This entry records the minimum direct gaps of 10 crystals that contain lanthanum. The values came from r2SCAN calculations run in the unnamed plane-wave code. The column for mean atomic mass came from the chemical formula alone, not from any calculation. Whether every one of these crystals can actually be made was not settled by the calculations, and some are known only on paper.

```json
[
  {"crystal": "LaTa2AgO7 (I-4m2)", "mean atomic mass (u)": 65.52, "minimum direct gap (eV)": 1.9},
  {"crystal": "BaLa2TiO6 (R32)", "mean atomic mass (u)": 55.90, "minimum direct gap (eV)": 2.6},
  {"crystal": "La2ScInO6 (R-3)", "mean atomic mass (u)": 53.36, "minimum direct gap (eV)": 5.0},
  {"crystal": "LaMg2TaO6 (C2/m)", "mean atomic mass (u)": 46.45, "minimum direct gap (eV)": 3.8},
  {"crystal": "LaLuAl2O6 (I-42m)", "mean atomic mass (u)": 46.38, "minimum direct gap (eV)": 4.4},
  {"crystal": "Na2La2Zr3O10 (I4/mmm)", "mean atomic mass (u)": 44.56, "minimum direct gap (eV)": 3.9},
  {"crystal": "CaLa2SiO6 (R-3)", "mean atomic mass (u)": 44.20, "minimum direct gap (eV)": 4.8},
  {"crystal": "NaLaZr2O6 (P4/mmm)", "mean atomic mass (u)": 44.03, "minimum direct gap (eV)": 3.9},
  {"crystal": "LaTaSi2O8 (I-4m2)", "mean atomic mass (u)": 42.00, "minimum direct gap (eV)": 3.6},
  {"crystal": "LaSc3N4 (Cmmm)", "mean atomic mass (u)": 41.23, "minimum direct gap (eV)": 0.3}
]
```

Across these crystals, the mean atomic mass showed no clear dependence on the minimum direct gap. La2ScInO6 came out with the largest minimum direct gap (5.0 eV), while LaSc3N4 had the smallest minimum direct gap (0.3 eV).